Using MACE 0.3.16 with MACE-MPA-0, we calculated the formation energy, density and volume per atom of 16 crystals that contain strontium, and the results are collected in the table. Unlike the other columns, the mean atomic mass comes directly from the formula, not from calculation.

```
crystal              formation energy (eV/atom)  density (g/cm³)  volume per atom (Å³)  mean atomic mass (u)
SrMgTi2O6 (I-42m)                        -3.074            4.436                 11.37                    30
SrCaRu2O6 (I-42m)                        -1.916            5.799                 12.19                    43
SrTiO3 (R3c)                             -3.298            4.927                 12.37                    37
Sr2ZrHfO6 (Fm-3m)                        -3.437            6.202                 14.48                    54
Ba2SrZrSn2O9 (P3m1)                      -2.691            6.308                 14.65                    56
SrZrO3 (Amm2)                            -3.357            5.064                 14.88                    45
SrCaO2 (R-3m)                            -2.947            4.194                 15.81                    40
BaSrO4 (Cmmm)                            -2.022            4.926                 16.23                    48
SrCu2Ge2 (I4/mmm)                        -0.371            6.257                 19.11                    72
SrPd3Pt2 (Cmmm)                          -0.469           11.520                 19.15                   133
SrSi2 (P4_132)                           -0.362            3.420                 23.27                    48
Sr2CaS3 (P-3m1)                          -2.145            3.277                 26.30                    52
SrMgSe2 (P4/mmm)                         -1.510            4.171                 26.86                    67
Sr4Ga2PN (Amm2)                          -0.536            3.901                 28.46                    67
Sr4GeTe4Se (R3m)                         -1.424            4.873                 34.50                   101
Sr2Pb3 (P4/mbm)                          -0.452            7.411                 35.71                   159
```

As a rule, though not always, the entries with a larger volume per atom also show a higher mean atomic mass. SrSi2 and Ba2SrZrSn2O9 run against this tendency: SrSi2 has the larger volume per atom of the two (23.27 Å³ against 14.65 Å³), yet its mean atomic mass is lower (48 u against 56 u).

Sr4Ga2PN is another exception: its volume per atom is larger than that of SrPd3Pt2 (28.46 Å³ vs. 19.15 Å³), yet its mean atomic mass is lower (67 u vs. 133 u). Close in volume per atom, at 19.11 Å³ and 19.15 Å³, the crystals SrCu2Ge2 and SrPd3Pt2 still differ markedly in mean atomic mass, with 72 u and 133 u.